We consider 10 point defects in crystals that contain aluminium. Their maximum gap near the Fermi level and outward shift of the neighbours, given in the table, are results of PBEsol calculations carried out in VASP 6.6.1.

| crystal | crystal structure | defect | max. gap near the Fermi level (eV) | mean outward shift of neighbours (Å) |
|---|---|---|---|---|
| ScAl2Ga3N6 | Cm | Al vacancy (site 1 of 2), cell of 35 atoms | 2.0 | 0.230 |
| Mg2Al3InO8 | R-3m | Al vacancy, cell of 27 atoms | 3.0 | 0.208 |
| Al2CdSe4 | spinel | Cd-on-Se antisite, cell of 28 atoms | 1.2 | 0.159 |
| ScAl2GaO6 | R3 | Sc-on-Ga antisite, cell of 40 atoms | 4.6 | 0.058 |
| Al3GaIn2N6 | Cm | N vacancy (site 3 of 6), cell of 35 atoms | 1.8 | 0.010 |
| Al2GaAsP2 | Imm2 | Al-on-Ga antisite, cell of 30 atoms | 1.3 | 0.004 |
| GaAl3N4 | Pm-3m | Al-on-Ga antisite, cell of 32 atoms | 2.3 | −0.035 |
| MgAl2S4 | Pnma | Al-on-Mg antisite, cell of 28 atoms | 2.8 | −0.065 |
| NaAl3H6Se2O14 | R-3m | O vacancy (2-fold site), cell of 25 atoms | 3.3 | −0.142 |
| Al5In2As7 | I-4m2 | As vacancy (site 2 of 4), cell of 27 atoms | 0.3 | −0.178 |

The outward shift of the neighbours is largest for the Al vacancy in ScAl2Ga3N6, which reaches 0.230 Å, and smallest for the As vacancy in Al5In2As7, which has −0.178 Å. No consistent connection between the outward shift of the neighbours and the maximum gap near the Fermi level can be discerned in these data.